The table below gives the electron affinity, ionisation energy and minimum direct gap of 6 films that contain tellurium. All values were obtained from PBE calculations carried out in CP2K 2026.2. Structural relaxation had been performed separately, using r2SCAN, before the properties were calculated.

| crystal | crystal structure | film | electron affinity (eV) | ionisation energy (eV) | minimum direct gap (eV) |
|---|---|---|---|---|---|
| Ge2SnTe2Se(11-20) | P3m1 | 4.2 Å | 3.98 | 4.88 | 1.075 |
| Hg3Te2Se(100) | I-4m2 | 6.8 Å | 4.29 | 4.90 | 0.608 |
| GaIn3Te4(100) | I-42m | 12.4 Å | 4.63 | 4.92 | 0.303 |
| Hg5Te2S3(11-20) | R3m | 4.4 Å | 3.60 | 5.20 | 1.601 |
| ZnCdTe2(010) | Cm | 4.4 Å | 3.17 | 5.38 | 2.210 |
| Cd2HgTeS2(11-20) | P3m1 | 8.6 Å | 4.12 | 5.38 | 1.266 |

A larger minimum direct gap is, on the whole, accompanied by a smaller electron affinity. This tendency is not without exceptions. Cd2HgTeS2(11-20) has a larger minimum direct gap than Ge2SnTe2Se(11-20) (1.266 eV against 1.075 eV), yet its electron affinity is larger (4.12 eV against 3.98 eV). Values of the minimum direct gap range from 0.303 eV for GaIn3Te4(100) to 2.210 eV for ZnCdTe2(010).